### Volume per atom and density of crystals that contain antimony

For 17 crystals that contain antimony we computed the volume per atom and density with PBE in the unnamed code, and the results are collected in the table. We list the mean atomic mass as well, but it is fixed by the formula and not computed in these runs.

```
crystal           structure  volume per atom (Å³)  density (g/cm³)  mean atomic mass (u)
Al3InSb4               Pmm2                 31.57              4.5                    85
Sb5S2                  R-3m                 28.41              5.6                    96
SbI2                 rutile                 42.87              4.8                   125
GaSbTeSe2             P-6m2                 47.68              3.3                    95
KSb3             Cu3Au type                 29.16              5.8                   101
Be2SbP3                Cmm2                 26.66              2.4                    39
GeSb2                I4/mmm                 26.11              6.7                   105
SbSe2                I4/mmm                 23.62              6.6                    93
SbSe3            Cu3Au type                 22.34              6.7                    90
Ga2TlBSb4                Cm                 28.69              6.1                   105
Sc5SbSe2             I4/mcm                 20.85              5.0                    63
CoSbH4               P4/mmm                 18.41              2.8                    31
ScAlSbP3             P4/mmm                 20.71              3.8                    48
MnSb              NiAs type                 17.64              8.3                    88
SbP               CsCl type                 20.67              6.1                    76
CrSbC3     cubic perovskite                 11.96              5.8                    42
CdSb2C                I-42d                 24.30              6.3                    92
```

If you compare two crystals from the table, the one with the higher mean atomic mass usually also has the larger volume per atom. An example that breaks the trend is MnSb, which has a higher mean atomic mass than Be2SbP3 (88 u and 39 u) but a volume per atom that is smaller (17.64 Å³ and 26.66 Å³). Measured volumes are usually slightly smaller than those from PBE, and measured densities correspondingly slightly higher.